This table contains 14 point defects in crystals that contain molybdenum together with their change in volume per atom and maximum gap near the Fermi level, each calculated with PBE+D3(BJ) as implemented in the unnamed code.

```
crystal      crystal structure                                                                defect  change in volume (%)  max. gap near the Fermi level (eV)
W3MoS8                   P-6m2                                            In-doped, cell of 48 atoms                   1.6                               0.237
Mo2TeSe3                  P3m1  Sb-doped, −1.5% biaxial strain in the (0001) plane, cell of 54 atoms                  -0.3                               0.463
WMoTe2Se2                 P3m1                                            Nb-doped, cell of 24 atoms                   0.4                               0.215
WMoS4                    P-6m2                      25% Sc, −0.5% biaxial strain in the (0001) plane                  -0.6                               0.557
WMoSe2S2                    Cm                                            Sb-doped, cell of 36 atoms                   1.0                               0.630
Mo4Te3Se2S3                 Cm                                                               8.33% I                  -0.2                               0.553
Mo4SeS7                   P3m1                                            In-doped, cell of 48 atoms                   1.2                               0.399
WMo3Se3S5                   Pm                                             V-doped, cell of 24 atoms                  -1.0                               0.573
W2Mo2Se7S                   Cm                                                               12.5% V                  -0.7                               0.721
WMo3S8                    Pmm2                                            As-doped, cell of 24 atoms                  -0.4                               0.493
WMoSe3S                   P3m1                                                                25% Bi                   3.5                               0.773
MoSeS                   P6_3mc                                            Nb-doped, cell of 24 atoms                   0.5                               0.533
Mo4Se3S5                  P3m1                                            As-doped, cell of 36 atoms                  -0.6                               0.382
MoSe2                      R3m                   4.17% Cl, −0.75% biaxial strain in the (0001) plane                  -0.1                               0.739
```

The largest change in volume per atom in the table is found for WMoSe3S with 25% Bi, with 3.5 %. The smallest change in volume per atom is that of V-doped WMo3Se3S5, with -1.0 %. Within this table, the maximum gap near the Fermi level cannot be inferred from the change in volume per atom. The two show no clear trend.